Crystals of space group C222_1 that contain oxygen: formation energy, refractive index and mean nearest-neighbour distance

For 6 crystals of space group C222_1 that contain oxygen I calculated formation energy, refractive index and mean nearest-neighbour distance with PBE. The runs were done in VASP, and the results are in the table. The average atomic mass column is taken from the chemical formula, not computed.

| crystal | formation energy (eV/atom) | long-wavelength refractive index | mean atomic mass (u) | mean nearest-neighbour distance (Å) |
|---|---|---|---|---|
| SnO2 | −1.29 | 1.735 | 50 | 1.953 |
| GeO2 | −1.59 | 1.663 | 35 | 1.753 |
| SnSiO4 | −2.05 | 1.648 | 35 | 1.693 |
| SiGeO4 | −2.20 | 1.592 | 27 | 1.655 |
| SiO2 | −2.81 | 1.481 | 20 | 1.620 |
| TiO2 | −3.05 | 1.791 | 27 | 1.819 |

Formation energy ranges from −3.05 eV/atom for TiO2 to −1.29 eV/atom for SnO2. In most cases, the crystal with the higher formation energy also has the higher mean atomic mass. SiO2 and TiO2 do not fit the tendency. The formation energy of SiO2 is higher (−2.81 eV/atom against −3.05 eV/atom), while its mean atomic mass is lower (20 u against 27 u). In the series SiO2 −2.81 eV/atom, GeO2 −1.59 eV/atom, SnO2 −1.29 eV/atom, only one element changes, down a group, and formation energy increases each time.